Below you will find 11 crystals of two elements, each with its elastic constant C13, Drude plasma energy and product of resistivity and mean free path as calculated in the unnamed code with r2SCAN.

\begin{tabular}{lrrr}
\hline
crystal & C13 (GPa) & Drude plasma energy (eV) & resistivity × mean free path (×10⁻¹⁶ Ω m²) \\
\hline
SrSi2 (CdI2 type) & 30.7 & 2.9 & 40.1 \\
Hf2C (CdI2 type) & 55.6 & 4.0 & 13.7 \\
Al3W2 (I4/mmm) & 114.4 & 4.4 & 13.4 \\
Li2F (CdI2 type) & -2.1 & 4.6 & 20.4 \\
TiW2 (CdI2 type) & 180.5 & 5.8 & 7.2 \\
AuRu (WC type) & 169.0 & 6.5 & 5.5 \\
PdSb (NiAs type) & 82.8 & 6.8 & 10.3 \\
Re2W3 (R-3m) & 209.2 & 7.9 & 6.3 \\
TaNb2 (I4/mmm) & 145.6 & 8.2 & 4.6 \\
TaAs2 (I4/mmm) & 89.3 & 8.4 & 7.6 \\
ZrN (rock salt) & 114.9 & 8.9 & 6.7 \\
\hline
\end{tabular}

Re2W3 has the highest elastic constant C13 in the table, at 209.2 GPa. The lowest elastic constant C13 belongs to Li2F, at −2.1 GPa. On the whole, the product of resistivity and mean free path goes down as the elastic constant C13 goes up: where the elastic constant C13 is higher, the product of resistivity and mean free path is mostly smaller. Compare TiW2 with TaNb2: the elastic constant C13 is 180.5 GPa for TiW2 and 145.6 GPa for TaNb2, so TiW2 has the higher elastic constant C13. Even so, its product of resistivity and mean free path of 7.2 ×10⁻¹⁶ Ω m² is larger than the 4.6 ×10⁻¹⁶ Ω m² of TaNb2. Averaged over the 3 crystals that contain tungsten, the elastic constant C13 is 168.0 GPa. For the remaining crystals the mean is 85.7 GPa.